Computed outward shift of the neighbours, defect formation energy and maximum shift of a host atom for point defects in crystals that contain hafnium

This table covers 11 point defects in crystals that contain hafnium. For each it gives outward shift of the neighbours, defect formation energy and maximum shift of a host atom, as calculated with PET-MAD-S 1.6+D3(BJ) using UPET.

```
crystal     crystal structure                                                                        defect  mean outward shift of neighbours (Å)  defect formation energy (eV)  max. shift of a host atom (Å)
HfSeS                    P3m1                                    Hf vacancy (site 5 of 5), cell of 44 atoms                                  −0.2                         7.697                           0.86
Hf2SnSe3S3               P3m1                                     S vacancy (site 2 of 3), cell of 62 atoms                                   0.1                         2.313                           0.63
Hf3N4                   I-43d                                                  Hf vacancy, cell of 27 atoms                                   0.3                         3.089                           0.54
HfSn3SeS7                P3m1                                     S vacancy (site 1 of 7), cell of 35 atoms                                   0.3                         4.064                           0.32
Hf4TiSe10               P-3m1                                    Se vacancy (site 1 of 5), cell of 44 atoms                                   0.3                         3.790                           0.29
HfPtSi                   Pnma                                           Pt-on-Si antisite, cell of 24 atoms                                   0.0                         0.712                           0.23
HfTiO4                  I-4m2  Hf-on-Ti antisite, −1.6% biaxial strain in the (001) plane, cell of 30 atoms                                   0.1                        −1.177                           0.19
HfSnSe2S2                P2/m                                            S-on-Sn antisite, cell of 24 atoms                                   0.0                         2.849                           0.18
ZrHf3Se2S6                 Cm                              Se-on-S antisite (site 4 of 6), cell of 24 atoms                                   0.0                         0.530                           0.04
ZrHf2Se3S3               P3m1                             Zr-on-Hf antisite (site 1 of 2), cell of 36 atoms                                   0.0                        −0.046                           0.03
Zr2HfS6                 P-3m1                                           Hf-on-Zr antisite, cell of 36 atoms                                   0.0                        −0.032                           0.02
```

The Hf vacancy in HfSeS has the largest maximum shift of a host atom in the table, 0.86 Å. The Hf-on-Zr antisite in Zr2HfS6 has the smallest maximum shift of a host atom, 0.02 Å. The defect formation energy and the maximum shift of a host atom tend to go together. A higher defect formation energy usually comes with a larger maximum shift of a host atom.

An exception is the Se vacancy in Hf4TiSe10. It has a higher defect formation energy than the S vacancy in Hf2SnSe3S3 (3.790 eV and 2.313 eV), yet a smaller maximum shift of a host atom (0.29 Å and 0.63 Å). The S-on-Sn antisite in HfSnSe2S2 against the Pt-on-Si antisite in HfPtSi is a further exception. For the S-on-Sn antisite in HfSnSe2S2 the defect formation energy is 2.849 eV, for the Pt-on-Si antisite in HfPtSi it is 0.712 eV, so the S-on-Sn antisite in HfSnSe2S2 has the higher defect formation energy. The maximum shift of a host atom of the S-on-Sn antisite in HfSnSe2S2 is 0.18 Å, which is smaller than 0.23 Å.

Each defect is neutral. Its energy assumes atoms are exchanged with the pure elements.